The density and maximum zone-centre phonon frequency without LO shift shown below were not measured but calculated, with PET-OMAD-S in UPET 0.3.1, for 13 crystals that contain boron. The mean atomic mass is listed only for comparison, since it can be found from the formula without any calculation.

| crystal | structure | mean atomic mass (u) | density (g/cm³) | max. phonon at Γ, no LO shift (cm⁻¹) |
|---|---|---|---|---|
| RbBC7 | Amm2 | 20 | 2.4 | 1475.3 |
| Mg3B5C | Amm2 | 15 | 2.8 | 911.0 |
| In3B3AsP5 | P3m1 | 51 | 4.6 | 701.3 |
| LaB6 | Pm-3m | 29 | 4.7 | 1234.2 |
| In3BAs2P2 | R3m | 71 | 5.1 | 690.3 |
| GaCu2Si2B | P-6m2 | 44 | 5.4 | 491.7 |
| GaBN2 | P-4m2 | 27 | 5.4 | 920.5 |
| InGeB | P6_3/mmc | 66 | 5.9 | 691.8 |
| InBN2 | Cm | 38 | 6.3 | 1045.9 |
| LuBO3 | R-3c | 47 | 6.7 | 1192.5 |
| Mo2BAs | P-6m2 | 69 | 8.7 | 601.9 |
| LuRh3B | Pm-3m | 99 | 11.7 | 517.7 |
| FeW2B2 | Immm | 89 | 14.6 | 637.4 |

Reading down the column, we find that the maximum zone-centre phonon frequency without LO shift is highest for RbBC7, at 1475.3 cm⁻¹, and lowest for GaCu2Si2B, at 491.7 cm⁻¹. The mean atomic mass and the maximum zone-centre phonon frequency without LO shift generally move in opposite directions here: where the mean atomic mass is higher, the maximum zone-centre phonon frequency without LO shift is usually lower. The comparison of In3BAs2P2 with GaCu2Si2B goes against the trend. Although In3BAs2P2 has the higher mean atomic mass of the two, 71 u rather than 44 u, its maximum zone-centre phonon frequency without LO shift is higher: 690.3 cm⁻¹ against 491.7 cm⁻¹.